Density of states near the Fermi level and maximum atomic spin moment of crystals that contain iron

The values in this table were calculated, not taken from elsewhere: density of states near the Fermi level and maximum atomic spin moment for 14 crystals that contain iron, from LDA runs in Quantum ESPRESSO. The structures were not relaxed in these runs, as that had already been done with PBEsol. The mean atomic mass did not need a calculation and simply followed from the chemical formula.

```json
[
  {"crystal": "MnFe (Cmme)", "DOS within 0.2 eV of the Fermi level (states/eV per atom)": 1.46, "mean atomic mass (u)": 55.39, "max. spin moment of an atom (μB)": 2.15},
  {"crystal": "Fe3Ni (Fm-3m)", "DOS within 0.2 eV of the Fermi level (states/eV per atom)": 1.23, "mean atomic mass (u)": 56.56, "max. spin moment of an atom (μB)": 2.61},
  {"crystal": "FeCoPd (P3m1)", "DOS within 0.2 eV of the Fermi level (states/eV per atom)": 1.23, "mean atomic mass (u)": 73.73, "max. spin moment of an atom (μB)": 2.64},
  {"crystal": "Fe3NiPtIr (P4mm)", "DOS within 0.2 eV of the Fermi level (states/eV per atom)": 1.23, "mean atomic mass (u)": 102.25, "max. spin moment of an atom (μB)": 2.88},
  {"crystal": "FeCo (Cmme)", "DOS within 0.2 eV of the Fermi level (states/eV per atom)": 1.19, "mean atomic mass (u)": 57.39, "max. spin moment of an atom (μB)": 2.42},
  {"crystal": "AlFe3C (Pm-3m)", "DOS within 0.2 eV of the Fermi level (states/eV per atom)": 1.18, "mean atomic mass (u)": 41.31, "max. spin moment of an atom (μB)": 0.47},
  {"crystal": "Fe3CoNiPt (P4mm)", "DOS within 0.2 eV of the Fermi level (states/eV per atom)": 1.07, "mean atomic mass (u)": 80.04, "max. spin moment of an atom (μB)": 2.79},
  {"crystal": "FeB (Cmcm)", "DOS within 0.2 eV of the Fermi level (states/eV per atom)": 0.83, "mean atomic mass (u)": 33.33, "max. spin moment of an atom (μB)": 1.09},
  {"crystal": "FeNi3 (Cu3Au type)", "DOS within 0.2 eV of the Fermi level (states/eV per atom)": 0.76, "mean atomic mass (u)": 57.98, "max. spin moment of an atom (μB)": 2.79},
  {"crystal": "Fe2PdPt (Cmmm)", "DOS within 0.2 eV of the Fermi level (states/eV per atom)": 0.67, "mean atomic mass (u)": 103.30, "max. spin moment of an atom (μB)": 2.86},
  {"crystal": "FePtB2 (I-4m2)", "DOS within 0.2 eV of the Fermi level (states/eV per atom)": 0.65, "mean atomic mass (u)": 68.14, "max. spin moment of an atom (μB)": 0.68},
  {"crystal": "FeCoB2 (I-4m2)", "DOS within 0.2 eV of the Fermi level (states/eV per atom)": 0.58, "mean atomic mass (u)": 34.10, "max. spin moment of an atom (μB)": 1.39},
  {"crystal": "FeNiB2 (Imma)", "DOS within 0.2 eV of the Fermi level (states/eV per atom)": 0.48, "mean atomic mass (u)": 34.04, "max. spin moment of an atom (μB)": 0.70},
  {"crystal": "Sr2VFeO6 (P4/mmm)", "DOS within 0.2 eV of the Fermi level (states/eV per atom)": 0.27, "mean atomic mass (u)": 37.80, "max. spin moment of an atom (μB)": 2.43}
]
```

Fe3NiPtIr had the largest maximum atomic spin moment in the table (2.88 μB), and AlFe3C had the smallest maximum atomic spin moment (0.47 μB). There was a general tendency for a higher mean atomic mass to go with a larger maximum atomic spin moment. FePtB2 and Sr2VFeO6 did not fit this. The mean atomic mass of FePtB2 was higher (68.14 u against 37.80 u), but its maximum atomic spin moment was smaller, 0.68 μB against 2.43 μB. Taking only the 4 crystals that contain boron, I got a mean maximum atomic spin moment of 0.96 μB. The others gave a mean of 2.40 μB.